Current results on lattice parameter a and Debye temperature for crystals of space group P-43m that contain nitrogen

In this round I calculated lattice parameter a and Debye temperature for 12 crystals of space group P-43m that contain nitrogen using VASP 6.6.1 with PBE, and I list the values here.

<table>
<tr><th>crystal</th><th>a (Å)</th><th>elastic Debye temperature (K)</th></tr>
<tr><td>B4P3N</td><td>4.34</td><td>1162.2</td></tr>
<tr><td>Al3BN4</td><td>4.22</td><td>1043.3</td></tr>
<tr><td>GaAl3N4</td><td>4.44</td><td>807.4</td></tr>
<tr><td>Mg4TiN4</td><td>4.84</td><td>730.6</td></tr>
<tr><td>Al3InN4</td><td>4.56</td><td>679.6</td></tr>
<tr><td>Mg4SnN4</td><td>4.94</td><td>629.8</td></tr>
<tr><td>Al4P3N</td><td>5.21</td><td>601.0</td></tr>
<tr><td>LiZnN</td><td>4.99</td><td>570.2</td></tr>
<tr><td>Ga3InN4</td><td>4.68</td><td>525.6</td></tr>
<tr><td>Sc3GaN4</td><td>4.82</td><td>482.3</td></tr>
<tr><td>Ga4P3N</td><td>5.27</td><td>449.8</td></tr>
<tr><td>Y3GaN4</td><td>5.10</td><td>342.8</td></tr>
</table>

The Debye temperature ranges from 342.8 K for Y3GaN4 to 1162.2 K for B4P3N. Broadly, a crystal with a higher Debye temperature has a smaller lattice parameter a in these results. The trend does not hold for Mg4SnN4 and Ga3InN4. Although the Debye temperature of Mg4SnN4 is higher (629.8 K compared with 525.6 K), its lattice parameter a of 4.94 Å is larger than the 4.68 Å of Ga3InN4. I split the table: the mean Debye temperature is 521.6 K for the 5 crystals that contain gallium and 773.8 K for the remaining ones. For the series B4P3N 1162.2 K, Al4P3N 601.0 K, Ga4P3N 449.8 K, in which a single element moves down its group, each step gives a smaller value of Debye temperature.